Computed formation energy, volume per atom and band gap for crystals of space group I-4

The following table contains calculated formation energy, volume per atom and band gap for 9 crystals of space group I-4. The calculations were done with PBEsol in VASP.

| crystal | formation energy (eV/atom) | volume per atom (Å³) | band gap (eV) |
|---|---|---|---|
| CuAgHgGeS4 | -0.2826 | 20.9 | 0.0 |
| Na2CuPS4 | -0.6977 | 20.4 | 2.1 |
| In2HgSe4 | -0.4348 | 28.3 | 0.5 |
| Sn9C | 0.2337 | 29.9 | 0.0 |
| CrAgMoBiO8 | -1.5996 | 12.7 | 1.2 |
| GaInTe5 | -0.1991 | 31.7 | 0.8 |
| ScNbGe2O8 | -2.4504 | 10.0 | 3.0 |
| Zn2SiSnBi4 | 0.1821 | 32.1 | 0.0 |
| ZnCu2GeTe4 | -0.1429 | 26.6 | 0.0 |

Sn9C has the highest formation energy in the table, at 0.2337 eV/atom, while the lowest formation energy, -2.4504 eV/atom, belongs to ScNbGe2O8. There is a general tendency for the formation energy to be lower when the band gap is larger. For Na2CuPS4 and CrAgMoBiO8, the trend is reversed: Na2CuPS4 has the larger band gap of the two (2.1 eV and 1.2 eV), but the formation energy of Na2CuPS4 (-0.6977 eV/atom) is higher than that of CrAgMoBiO8 (-1.5996 eV/atom). These calculations do not show whether all of these crystals can be made. Some of them exist only on paper.